Below are 19 films with (110) faces that contain phosphorus with their band gap and electron affinity. All values come from PBEsol calculations run in VASP.

\begin{tabular}{lrrrr}
\hline
crystal & crystal structure & film & band gap (eV) & electron affinity (eV) \\
\hline
ZnSiP2(110) & I-42d & 5.7 Å & 0.206 & 5.31 \\
BPC2(110) & – & 11 Å, B at the surface & 0.372 & 4.67 \\
B3AsP2(110) & – & 10 Å, As at the surface & 0.388 & 4.81 \\
CdSnP2(110) & I-42d & 6.3 Å & 0.419 & 4.85 \\
CdGeP2(110) & I-42d & 6.1 Å & 0.566 & 4.88 \\
AlGaInSb2P(110) & C222\_1 & 5.7 Å & 0.663 & 3.76 \\
Ga5As2P3(110) & – & 10 Å, As at the surface & 0.715 & 4.30 \\
Al7As5P2(110) & – & 14 Å, P at the surface & 0.729 & 4.69 \\
In5As2P3(110) & – & 10 Å, As at the surface & 0.854 & 4.07 \\
In2AsP(110) & – & 9 Å, P at the surface & 0.888 & 4.23 \\
AlP(110) & – & 10 Å, P at the surface & 0.915 & 4.81 \\
Ga2AsP(110) & – & 8 Å, P at the surface & 1.055 & 4.17 \\
MgSiP2(110) & I-42d & 8.1 Å & 1.062 & 4.34 \\
LiZnP(110) & – & 8 Å, Li at the surface & 1.280 & 2.77 \\
GaInP2(110) & I-42d & 4.0 Å & 1.747 & 3.76 \\
GaAlP2(110) & I-42d & 3.9 Å & 1.958 & 3.85 \\
Sr2InPO6(110) & Fm-3m & 5.4 Å & 1.960 & 2.74 \\
ScPO4(110) & I4\_1/amd & 9.3 Å & 4.274 & 3.60 \\
Mg2P2O7(110) & C2/m & 15.0 Å & 5.005 & 2.36 \\
\hline
\end{tabular}

The electron affinity mostly runs against the band gap. A crystal whose band gap is larger usually has a smaller electron affinity. MgSiP2(110) goes against this tendency. Its band gap is larger than that of AlGaInSb2P(110) (1.062 eV against 0.663 eV), yet its electron affinity is larger (4.34 eV against 3.76 eV). AlP(110) and Ga5As2P3(110) form a further exception. AlP(110)'s band gap is larger, at 0.915 eV against 0.715 eV, and still its electron affinity is larger: 4.81 eV against 4.30 eV for Ga5As2P3(110). Among the 3 crystals that contain oxygen, the electron affinity averages 2.90 eV. The other crystals average 4.33 eV. The largest electron affinity in the table belongs to ZnSiP2(110) (5.31 eV), the smallest to Mg2P2O7(110) (2.36 eV).